We calculated the energy above the bulk, layer spacing and work function of 13 sheets that contain sulfur. The method was PBE+D3(BJ), and the program was the unnamed code.

\begin{tabular}{lrrrr}
\hline
crystal & form & energy above the bulk (J/m²) & layer spacing (Å) & work function (eV) \\
\hline
GaTlTeS & 4 layers & 0.333 & 8.210 & 4.579 \\
TaSeS & 5 layers & 0.570 & 6.177 & 4.887 \\
TiPS3 & 3 layers & 0.439 & 6.118 & 4.235 \\
ReMoS4 & 5 layers & 0.615 & 6.037 & 4.435 \\
Ta2NiS5 & 2 layers & 0.485 & 6.030 & 5.492 \\
VWS4 & 4 layers & 0.623 & 5.908 & 5.887 \\
GeSeS & 3 layers & 0.371 & 5.883 & 5.675 \\
TaSn2SeS5 & 2 layers & 0.357 & 5.849 & 5.755 \\
TaSnSe2S2 & 2 layers & 0.430 & 5.840 & 5.423 \\
TaBiS4 & 4 layers & 0.442 & 5.840 & 6.108 \\
TaSnS4 & 2 layers & 0.429 & 5.662 & 5.581 \\
VSnSeS3 & 2 layers & 0.392 & 5.556 & 5.597 \\
VSnS4 & 3 layers & 0.436 & 5.485 & 5.992 \\
\hline
\end{tabular}

The layer spacing ranges from 5.485 Å for VSnS4 to 8.210 Å for GaTlTeS. Crystals with a larger work function mostly have a smaller layer spacing. There are exceptions. Among the departures from this tendency is VWS4. Its work function of 5.887 eV exceeds the 5.581 eV of TaSnS4, whereas its layer spacing (5.908 Å) is larger than the 5.662 Å found for TaSnS4.